**Computed density of states near the Fermi level, lattice parameter a and density for crystals of space group Pm that contain germanium**

For 14 crystals of space group Pm that contain germanium we calculated the density of states near the Fermi level, lattice parameter a and density with revPBE, using SIESTA. The results are collected in the table below. The mean atomic mass in the table is not a calculated result. It follows directly from the formula.

| crystal | DOS within 0.2 eV of the Fermi level (states/eV per atom) | a (Å) | mean atomic mass (u) | density (g/cm³) |
|---|---|---|---|---|
| Pt4Si3Ge | 0.2 | 5.7612 | 117 | 12.1 |
| Pd4Si3Ge | 0.3 | 5.7947 | 73 | 7.7 |
| Pt2Ir2Si3Ge | 0.1 | 5.5388 | 116 | 12.5 |
| Ni2Pt2Si3Ge | 0.3 | 5.5121 | 83 | 9.5 |
| PdPt3Si3Ge | 0.3 | 5.7521 | 106 | 11.0 |
| PdIr3Si3Ge | 0.2 | 5.5991 | 105 | 11.4 |
| Ni3PdSi3Ge | 0.3 | 5.4967 | 55 | 6.7 |
| Co3PdSi2Ge2 | 0.5 | 5.4610 | 61 | 7.4 |
| Ni3PdGe4 | 0.3 | 5.5686 | 72 | 8.0 |
| Ni4Si3Ge | 0.3 | 5.2947 | 49 | 6.4 |
| ZrTi3Si2Ge2 | 0.4 | 5.2207 | 55 | 5.4 |
| Co4Si3Ge | 0.5 | 5.4489 | 49 | 6.6 |
| ZrV3Si2Ge2 | 0.9 | 5.0665 | 56 | 6.0 |
| Co3NiSi3Ge | 0.5 | 5.3696 | 49 | 6.6 |

The largest lattice parameter a in the table belongs to Pd4Si3Ge, and the smallest lattice parameter a belongs to ZrV3Si2Ge2. The table shows a positive tendency between lattice parameter a and density. A larger lattice parameter a mostly comes with a higher density. A counterexample: Pd4Si3Ge (lattice parameter a 5.7947 Å, density 7.7 g/cm³) and Pt2Ir2Si3Ge (lattice parameter a 5.5388 Å, density 12.5 g/cm³). The lattice parameter a of Pd4Si3Ge is larger, yet its density is lower. The series Ni4Si3Ge 5.2947 Å, Pd4Si3Ge 5.7947 Å, Pt4Si3Ge 5.7612 Å replaces a single element by the next one down its group, yet the lattice parameter a goes up at some steps and down at others.